The table below lists the mean nearest-neighbour distance, work function and surface energy of 9 films that contain niobium, as calculated with PBE in VASP.

| crystal | crystal structure | film | mean nearest-neighbour distance (Å) | work function (eV) | surface energy (J/m²) |
|---|---|---|---|---|---|
| NbWMo(100) | Fmm2 | 8.0 Å | 2.599 | 4.0 | 3.26 |
| TaNbW3(110) | I4mm | 4.6 Å | 2.620 | 4.5 | 2.89 |
| NbW(010) | Cmmm | 4.6 Å | 2.682 | 4.5 | 2.65 |
| Nb2AsP(010) | Cm | 5.1 Å | 2.487 | 4.4 | 2.41 |
| NbNiSi(110) | half-Heusler | 10.0 Å | 2.399 | 4.5 | 1.76 |
| NbZn3(111) | Cu3Au type | 4.5 Å | 2.593 | 4.2 | 1.46 |
| TiNb2CN2(110) | I4mm | 4.4 Å | 2.094 | 3.1 | 1.28 |
| TiNbO4(100) | I-4m2 | 7.9 Å | 1.892 | 3.8 | 0.56 |
| NbVO4(100) | Imm2 | 8.0 Å | 1.854 | 4.3 | 0.47 |

The surface energies range from 0.47 J/m² for NbVO4(100) to 3.26 J/m² for NbWMo(100). When the crystals are compared in pairs, the one with the larger mean nearest-neighbour distance usually also has the higher surface energy. This does not hold for NbW(010) compared with NbWMo(100). With a larger mean nearest-neighbour distance, 2.682 Å versus 2.599 Å, NbW(010) nonetheless has a lower surface energy, 2.65 J/m² versus 3.26 J/m². For TaNbW3(110) and NbZn3(111), the mean nearest-neighbour distances agree closely (2.620 Å and 2.593 Å), while the surface energy is 2.89 J/m² for the first and 1.46 J/m² for the second.